For 9 tin vacancies we calculated the maximum shift of a host atom, outward shift of the neighbours and density of states near the Fermi level with PBEsol in the unnamed code, and the table collects those values.

```
crystal   crystal structure                                       defect  max. shift of a host atom (Å)  mean outward shift of neighbours (Å)  DOS within 0.4 eV of the Fermi level (states/eV per atom)
CuSn              NiAs type                 Sn vacancy, cell of 31 atoms                          0.075                                 0.042                                                       0.35
Pd9Sn2Bi             P4/mmm                 Sn vacancy, cell of 23 atoms                          0.085                                −0.027                                                       0.61
Nb4Sn3               I4/mmm  Sn vacancy (14-fold site), cell of 34 atoms                          0.152                                −0.048                                                       0.63
Zr3Sn                 Fm-3m                 Sn vacancy, cell of 31 atoms                          0.194                                −0.194                                                       1.30
Pt3Sn4                 R-3m   Sn vacancy (7-fold site), cell of 27 atoms                          0.225                                −0.041                                                       0.35
Sn4As3                 R-3m   Sn vacancy (3-fold site), cell of 27 atoms                          0.300                                 0.051                                                       0.38
SiGe7Sn2                 Cm  Sn vacancy (next to 4 Ge), cell of 29 atoms                          0.618                                −0.489                                                       0.24
SiSn9                   R3m   Sn vacancy (site 7 of 9), cell of 29 atoms                          0.675                                −0.631                                                       0.31
Ge11Sn5                Pmm2   Sn vacancy (site 2 of 3), cell of 31 atoms                          2.240                                −0.716                                                       0.25
```

The density of states near the Fermi level spans from 0.24 states/eV per atom for the Sn vacancy in SiGe7Sn2 up to 1.30 states/eV per atom for the Sn vacancy in Zr3Sn. Now compare density of states near the Fermi level with maximum shift of a host atom: crystals with a higher density of states near the Fermi level mostly have a smaller maximum shift of a host atom. Not every crystal fits, though. The Sn vacancy in Zr3Sn has a density of states near the Fermi level of 1.30 states/eV per atom against 0.35 states/eV per atom for the Sn vacancy in CuSn, but its maximum shift of a host atom, at 0.194 Å, is larger than the 0.075 Å of the Sn vacancy in CuSn.